**Calculated band gap, electron affinity and ionisation energy for films with (10-10) faces**

The band gap, electron affinity and ionisation energy of 9 films with (10-10) faces were calculated with PBE+D3, using SIESTA, and are collected in the table. Geometries were taken from a prior relaxation with PBEsol.

```json
[
  {"crystal": "AlInO3(10-10)", "crystal structure": "P6_3/mmc", "film": "5.6 Å", "band gap (eV)": 1.565, "electron affinity (eV)": 4.44, "ionisation energy (eV)": 6.002},
  {"crystal": "Ga4BN5(10-10)", "crystal structure": "–", "film": "14 Å, B at the surface", "band gap (eV)": 1.972, "electron affinity (eV)": 3.92, "ionisation energy (eV)": 5.889},
  {"crystal": "AlN(10-10)", "crystal structure": "wurtzite", "film": "16.2 Å", "band gap (eV)": 2.861, "electron affinity (eV)": 2.75, "ionisation energy (eV)": 5.611},
  {"crystal": "GaN(10-10)", "crystal structure": "–", "film": "14 Å, Ga at the surface", "band gap (eV)": 1.758, "electron affinity (eV)": 3.85, "ionisation energy (eV)": 5.610},
  {"crystal": "AlGa4N5(10-10)", "crystal structure": "–", "film": "14 Å, Al at the surface", "band gap (eV)": 1.813, "electron affinity (eV)": 3.55, "ionisation energy (eV)": 5.360},
  {"crystal": "GaP(10-10)", "crystal structure": "wurtzite", "film": "6.6 Å", "band gap (eV)": 1.504, "electron affinity (eV)": 3.65, "ionisation energy (eV)": 5.153},
  {"crystal": "SiC(10-10)", "crystal structure": "P6_3mc", "film": "10.7 Å, H-capped", "band gap (eV)": 2.590, "electron affinity (eV)": 2.45, "ionisation energy (eV)": 5.037},
  {"crystal": "CdTe(10-10)", "crystal structure": "P3_121", "film": "9.1 Å", "band gap (eV)": 0.709, "electron affinity (eV)": 4.18, "ionisation energy (eV)": 4.886},
  {"crystal": "Ga4InN5(10-10)", "crystal structure": "–", "film": "14 Å, In at the surface", "band gap (eV)": 0.635, "electron affinity (eV)": 3.94, "ionisation energy (eV)": 4.579}
]
```

For the majority of entries, a larger electron affinity is accompanied by a smaller band gap. Comparing AlInO3(10-10) with Ga4InN5(10-10) gives a counterexample. The electron affinity of AlInO3(10-10) (4.44 eV) exceeds that of Ga4InN5(10-10) (3.94 eV), while the band gap of AlInO3(10-10) (1.565 eV) is larger than that of Ga4InN5(10-10) (0.635 eV). Likewise, Ga4BN5(10-10) has a larger electron affinity than GaP(10-10) (3.92 eV and 3.65 eV, respectively), while the band gap of Ga4BN5(10-10) (1.972 eV) is larger than that of GaP(10-10) (1.504 eV). Ga4BN5(10-10) (3.92 eV) and Ga4InN5(10-10) (3.94 eV) are nearly matched in electron affinity. Their band gap, by contrast, is 1.972 eV and 0.635 eV, respectively.